## A computational survey of lattice parameter a, longitudinal speed of sound and elastic constant C33 in crystals of space group I-4m2

We report the lattice parameter a, longitudinal speed of sound and elastic constant C33 of 12 crystals of space group I-4m2, calculated at the GFN1-xTB level with tblite.

| crystal | a (Å) | longitudinal speed of sound (km/s) | C33 (GPa) |
|---|---|---|---|
| In3As2P | 4.269 | 3.89 | 73 |
| Ga2InAs3 | 4.113 | 4.12 | 83 |
| Al2GaAs3 | 4.001 | 4.85 | 85 |
| Al2In3P5 | 4.136 | 5.33 | 89 |
| AlIn2P3 | 4.151 | 5.22 | 89 |
| Al2GaAs2P | 3.984 | 5.32 | 91 |
| Al2InP3 | 4.049 | 5.98 | 94 |
| Al5AsP4 | 3.933 | 6.74 | 101 |
| Si4Ge5Sn | 4.082 | 5.36 | 105 |
| B5SbAs2P2 | 3.341 | 7.98 | 275 |
| Si4PbC5 | 3.240 | 8.10 | 283 |
| B3PN2 | 2.805 | 13.43 | 535 |

The elastic constant C33 is highest for B3PN2, at 535 GPa, and lowest for In3As2P, at 73 GPa. A higher longitudinal speed of sound is, for the most part, accompanied by a higher elastic constant C33. Al2In3P5 and Al2GaAs2P run counter to this tendency. The longitudinal speed of sound of Al2In3P5 (5.33 km/s) exceeds that of Al2GaAs2P (5.32 km/s), whereas the elastic constant C33 of Al2In3P5 (89 GPa) is lower than that of Al2GaAs2P (91 GPa). Averaged over the 6 crystals that contain aluminium, the elastic constant C33 is 92 GPa. For the other crystals the mean is 226 GPa.